The table lists the density of states near the Fermi level and net spin moment per atom of 8 films with (110) faces, calculated with LDA in FLEUR. Before these calculations, all structures had been relaxed with PBEsol.

| crystal | crystal structure | film | DOS within 0.2 eV of the Fermi level (states/eV per atom) | net moment per atom (μB) |
|---|---|---|---|---|
| Fe3Ni2(110) | – | 8 Å, Fe at the surface | 1.2 | 1.826 |
| Ni2Pt(110) | – | 8 Å, Pt at the surface | 1.8 | 0.491 |
| CoNiCu2(110) | Pmmm | 8.1 Å | 1.2 | 0.514 |
| AlFe(110) | CsCl type | 6.0 Å | 1.3 | 0.708 |
| CoNiPt2(110) | – | 8 Å, Ni at the surface | 1.4 | 0.754 |
| FePt(110) | P4/mmm | 9.5 Å | 0.9 | 1.615 |
| RaMo2(110) | – | 11 Å, Mo at the surface | 7.3 | 0.000 |
| NiRh2(110) | – | 8 Å, Ni at the surface | 1.9 | 0.279 |

Fe3Ni2(110) has the largest net spin moment per atom, 1.826 μB, while RaMo2(110) has the smallest, 0.000 μB. Where the net spin moment per atom is larger, the density of states near the Fermi level is mostly lower. The tendency does not hold for CoNiPt2(110) and CoNiCu2(110). Although the net spin moment per atom of CoNiPt2(110), 0.754 μB, is larger than that of CoNiCu2(110), 0.514 μB, its density of states near the Fermi level of 1.4 states/eV per atom is higher than the 1.2 states/eV per atom of CoNiCu2(110). Of the crystals, 3 contain iron. Their mean net spin moment per atom is 1.383 μB, compared with 0.408 μB for the remainder.